Films that contain phosphorus with their calculated surface energy, ionisation energy and electron affinity

The table lists the surface energy, ionisation energy and electron affinity of 7 films that contain phosphorus. All values were calculated with PBE in the unnamed plane-wave code.

| crystal | crystal structure | film | surface energy (J/m²) | ionisation energy (eV) | electron affinity (eV) |
|---|---|---|---|---|---|
| Cs4PBr(11-20) | R-3m | 9.4 Å | 0.117 | 1.925 | 1.817 |
| AlInP2(11-20) | R3m | 4.0 Å | 0.551 | 5.757 | 3.665 |
| Al6As5P(10-10) | P31m | 18.1 Å | 0.655 | 5.342 | 3.830 |
| AlGa2As2P(11-20) | P3m1 | 8.0 Å | 0.638 | 5.221 | 4.040 |
| GaInAsP(11-20) | R3m | 10.4 Å | 0.568 | 5.071 | 4.076 |
| GaAlP2(11-20) | R3m | 11.7 Å | 0.834 | 5.538 | 4.305 |
| Ga3As2P(100) | Imm2 | 6.0 Å | 0.657 | 5.132 | 4.739 |

There is a broad trend in the table. A larger electron affinity tends to go with a higher surface energy, though not in every case. Compare GaInAsP(11-20) with Al6As5P(10-10). With 4.076 eV against 3.830 eV, GaInAsP(11-20) has the larger electron affinity. Its surface energy, however, is lower, at 0.568 J/m² against 0.655 J/m². Among these crystals, GaAlP2(11-20) has the highest surface energy (0.834 J/m²) and Cs4PBr(11-20) the lowest surface energy (0.117 J/m²).